**Volume per atom and density, computed for crystals that contain calcium**

Values of volume per atom and density for 15 crystals that contain calcium are given below. They were computed with LAMMPS 22 Jul 2025 using rigid-ion Morse. Mean atomic mass is derived from the formula, not from the calculations.

| crystal | structure | volume per atom (Å³) | mean atomic mass (u) | density (g/cm³) |
|---|---|---|---|---|
| BaCaZrTiO6 | F-43m | 13.205 | 41.2 | 5.187 |
| CaGeSnO5 | C2/c | 13.198 | 38.9 | 4.897 |
| SrCaZrTiO6 | P-42c | 12.717 | 36.3 | 4.737 |
| SrCaTi2O6 | Cmmm | 11.713 | 31.9 | 4.529 |
| Ca2ZrSnO6 | I4/m | 12.947 | 38.6 | 4.952 |
| SrCaTi2O6 | R3 | 13.001 | 31.9 | 4.080 |
| CaGeO3 | R-3 | 11.632 | 32.1 | 4.588 |
| BaCaZr2O6 | Pm | 14.478 | 45.6 | 5.228 |
| Ba4CaO5 | I4/m | 19.276 | 66.9 | 5.766 |
| BaCaSn2O6 | Imm2 | 13.359 | 51.1 | 6.349 |
| CaZn3O4 | Pm | 13.094 | 37.5 | 4.759 |
| Ba2SrCaZr4O12 | I4/mmm | 14.484 | 48.0 | 5.499 |
| BaCa3Ti4O12 | Im-3m | 11.754 | 32.1 | 4.528 |
| CaTiO3 | R-3 | 12.356 | 27.2 | 3.654 |
| CaZrO3 | I4/mcm | 13.352 | 35.9 | 4.460 |

A higher mean atomic mass mostly goes with a larger volume per atom. The tendency does not hold for Ca2ZrSnO6 compared with CaZrO3. Although Ca2ZrSnO6 has the higher mean atomic mass (38.6 u, against 35.9 u for CaZrO3), its volume per atom of 12.947 Å³ is smaller than the 13.352 Å³ of CaZrO3. Another case: CaGeO3 has a higher mean atomic mass than CaTiO3 (32.1 u vs. 27.2 u), while the volume per atom of CaGeO3 (11.632 Å³) is smaller than that of CaTiO3 (12.356 Å³). Crystals that contain barium (6 entries) have a mean volume per atom of 14.426 Å³, the others one of 12.668 Å³.